**Results of a calculation of minimum optical phonon frequency and elastic constant C13 for crystals that contain nitrogen**

The following table gives calculated values of minimum optical phonon frequency and elastic constant C13 for 8 crystals that contain nitrogen. The calculations were carried out in UPET at the PET-OMat-S level.

| crystal | min. optical phonon at Γ (cm⁻¹) | C13 (GPa) |
|---|---|---|
| HfSiN2 (P-6m2) | 126.04 | 97 |
| TiTa2Nb2N5 (P-6m2) | 78.99 | 139 |
| Sc2AsN (P3m1) | 90.52 | 74 |
| Nb6MoN7 (R-3m) | -124.37 | 248 |
| Hf2Ti2N3 (R3m) | 63.40 | 122 |
| TiTa2N3 (P-6) | 154.72 | 126 |
| Sn3N4 (P6_3/m) | -148.85 | 64 |
| ZrSi5N8 (R-3m) | 102.61 | 104 |

No evident connection between the elastic constant C13 and the minimum optical phonon frequency can be read from the table. The elastic constant C13 spans a range from 64 GPa for Sn3N4 up to 248 GPa for Nb6MoN7.

As recorded in the phonon table that follows, imaginary frequencies are written as negative values. Whenever one appears, the structure cannot be regarded as stable in its present form.